The table below lists the work function and surface energy of 9 films with (100) faces, as calculated with LDA in Quantum ESPRESSO.

```
crystal	crystal structure	film	work function (eV)	surface energy (J/m²)
Co4Ru3(100)	C2/m	8.2 Å	5.180	3.268
P3N5(100)	Imm2	3.9 Å	5.336	3.059
Mg2ZnO3(100)	P2_1/m	15.3 Å	5.598	2.973
WO2(100)	rutile	12.3 Å	6.207	2.166
NiGe(100)	Pnma	5.2 Å	4.735	1.967
HfTaSi4(100)	Pmma	3.6 Å	4.631	1.865
IrSbS(100)	Pmn2_1	11.5 Å	5.266	1.720
LaPd2As2(100)	I4/mmm	10.6 Å	4.162	1.288
Ca2Au2Pb(100)	P4/mbm	3.9 Å	3.533	1.006
```

In general, a higher surface energy goes together with a larger work function in this set, although the relation is not strict. The tendency does not hold for Co4Ru3(100) and WO2(100). With a surface energy of 3.268 J/m², Co4Ru3(100) exceeds WO2(100) (2.166 J/m²) in this respect, but its work function of 5.180 eV is smaller than that of WO2(100), which is 6.207 eV. The surface energy ranges from 1.006 J/m² for Ca2Au2Pb(100) to 3.268 J/m² for Co4Ru3(100).